### Films that contain cobalt and their density of states near the Fermi level and maximum atomic spin moment

VASP 6.6.1 calculations with BEEF-vdW supplied the density of states near the Fermi level and maximum atomic spin moment of the 6 films that contain cobalt tabulated below. The crystal structures had been relaxed with PBEsol before these calculations.

```
crystal           crystal structure                     film  DOS within 0.2 eV of the Fermi level (states/eV per atom)  max. spin moment of an atom (μB)
MnAlCo2(110)                Heusler                    6.0 Å                                                        0.8                             3.174
Fe3Co2(001)                  I4/mmm                   21.1 Å                                                        0.8                             2.916
CoNi(11-20)                 WC type                    7.3 Å                                                        1.4                             1.910
Al5Co4Ru(101)                     –  11 Å, Al at the surface                                                        0.6                             1.465
Ta10CoRuMo8(110)                  –   9 Å, Ru at the surface                                                        0.8                             0.943
Ti2Co(101)                   I4/mmm                   11.3 Å                                                        1.0                             0.365
```

Of the crystals listed, MnAlCo2(110) has the largest maximum atomic spin moment, 3.174 μB, and Ti2Co(101) the smallest, 0.365 μB. The maximum atomic spin moment gives little guide to the density of states near the Fermi level here.